Below are 7 crystals of space group I-42m that contain tellurium with their minimum direct gap and volume per atom, as calculated in VASP with PBE0.

```
crystal     minimum direct gap (eV)  volume per atom (Å³)
NaAlCd2Te4                     2.61                 34.75
AlCd2AgTe4                     2.36                 32.97
LiAlCd2Te4                     3.00                 32.56
AlCd2AuTe4                     1.87                 32.51
AlCd2CuTe4                     2.40                 31.26
Cu2HgSnTe4                     1.01                 30.30
Cu2HgGeTe4                     1.01                 28.66
```

The largest volume per atom in the table belongs to NaAlCd2Te4 (34.75 Å³), the smallest volume per atom to Cu2HgGeTe4 (28.66 Å³). On the whole, the minimum direct gap and the volume per atom go up together: a larger minimum direct gap tends to come with a larger volume per atom. The trend breaks for LiAlCd2Te4 and NaAlCd2Te4. LiAlCd2Te4 has a minimum direct gap of 3.00 eV and NaAlCd2Te4 one of 2.61 eV, yet the volume per atom is 32.56 Å³ for LiAlCd2Te4 and 34.75 Å³ for NaAlCd2Te4, so smaller for LiAlCd2Te4. The 3 crystals that contain copper have a mean volume per atom of 30.07 Å³, the others one of 33.20 Å³.